# Log entry: band gap and elastic constant C11 of crystals that contain cadmium

Calculated values, r2SCAN in VASP 6.6.1: band gap and elastic constant C11 for 6 crystals that contain cadmium, one row per crystal.

| crystal | structure | band gap (eV) | C11 (GPa) |
|---|---|---|---|
| CdTe | zinc blende | 1.2 | 52 |
| AlCd2CuSe4 | I-4 | 0.9 | 79 |
| LaCdHg2 | Heusler | 0.0 | 83 |
| SrCd2Sb2 | P-3m1 | 0.3 | 83 |
| CdSe | rock salt | 0.0 | 120 |
| CdCoO2 | P4/mmm | 0.0 | 281 |

As a rough rule, a higher elastic constant C11 comes with a smaller band gap in these crystals.